This table covers 9 crystals of space group Amm2 that contain oxygen. Their effective electron mass, formation energy and band gap were calculated with r2SCAN using VASP.

```
crystal        electron mass (mₑ)  formation energy (eV/atom)  band gap (eV)
SnPbSb2Cl2O4                0.377                     −1.4301           2.18
Zr2HfSiO8                   0.861                     −3.3676           4.12
ZrHfAl4O10                  1.624                     −3.4570           5.41
SnPbBiSbCl2O4               0.442                     −1.4325           2.43
KZr2AlO6                    0.619                     −3.0899           3.63
CsLuTi2O6                   1.719                     −3.1419           2.84
Zr2HfGeO8                   0.636                     −3.1907           3.18
Sr2TiPbO6                   0.499                     −2.6435           1.24
Sr2NbBiO6                   0.842                     −2.6093           3.65
```

A higher formation energy goes, on the whole, with a smaller effective electron mass. Compared with Zr2HfSiO8, CsLuTi2O6 has a higher formation energy, −3.1419 eV/atom against −3.3676 eV/atom. Even so, its effective electron mass of 1.719 mₑ is larger than that of Zr2HfSiO8, 0.861 mₑ. Similar formation energy does not imply similar effective electron mass: CsLuTi2O6 (−3.1419 eV/atom, 1.719 mₑ) and Zr2HfGeO8 (−3.1907 eV/atom, 0.636 mₑ) show this.